# Minimum direct gaps of crystals of three elements

We calculate the minimum direct gaps of 11 crystals of three elements with RPBE, running SIESTA, and collect the results in this table. Before these calculations, we relax all crystal structures with PBE+D3(BJ). We derive the mean atomic mass from the chemical formula, not from the calculations.

| crystal | structure | minimum direct gap (eV) | mean atomic mass (u) |
|---|---|---|---|
| TiBrN | Pmmn | 0.613 | 47.26 |
| ZrHf2S6 | C2/m | 1.025 | 71.17 |
| ScAuCl4 | C2/m | 1.185 | 63.95 |
| LuAuCl4 | C2/m | 2.100 | 85.62 |
| AuBiCl4 | C2/m | 1.186 | 91.29 |
| CdSnO2 | P4mm | 1.048 | 65.78 |
| W3Se2S4 | Cm | 1.411 | 93.08 |
| GaAuCl4 | C2/m | 1.587 | 68.08 |
| MgSnO2 | P4mm | 1.901 | 43.75 |
| ZnSnO2 | P4mm | 1.833 | 54.02 |
| W4Te3Se5 | P3m1 | 0.926 | 126.08 |

The minimum direct gap ranges from 0.613 eV for TiBrN to 2.100 eV for LuAuCl4. We see no clear link between the mean atomic mass and the minimum direct gap across this table.